### Formation energy and band gap of crystals of space group Pm that contain sulfur

Below you'll find formation energy and band gap of 15 crystals of space group Pm that contain sulfur, as calculated with PBEsol in GPAW.

| crystal | formation energy (eV/atom) | band gap (eV) |
|---|---|---|
| MgZn3S4 | -0.967 | 2.284 |
| MgZn3SeS3 | -0.919 | 1.946 |
| MgZn2CdS4 | -0.916 | 1.939 |
| Zn4SeS3 | -0.779 | 1.763 |
| Mg4TeSeS2 | -1.190 | 1.713 |
| Zn3CdS4 | -0.765 | 1.676 |
| Mg2Cd2TeSeS2 | -0.857 | 0.849 |
| Al2GaInSeS5 | -0.764 | 0.840 |
| Al2GaInSe5S | -0.645 | 0.680 |
| Cd6Te3Se2S | -0.467 | 0.370 |
| Pb4TeSeS2 | -0.451 | 0.339 |
| Co2Sb2PS | -0.423 | 0.000 |
| ScRh6C2S2 | -0.202 | 0.000 |
| Ge3SnSe2S2 | -0.294 | 0.000 |
| Cd2Hg2Se3S | -0.400 | 0.000 |

Mostly, the crystals with a larger band gap show a lower formation energy. Compare MgZn3SeS3 with Mg4TeSeS2: MgZn3SeS3 has the larger band gap, 1.946 eV against 1.713 eV, while its formation energy of -0.919 eV/atom is higher than the -1.190 eV/atom of Mg4TeSeS2. For Mg4TeSeS2 the formation energy is -1.190 eV/atom, the lowest in the set, whereas ScRh6C2S2 reaches -0.202 eV/atom, the highest.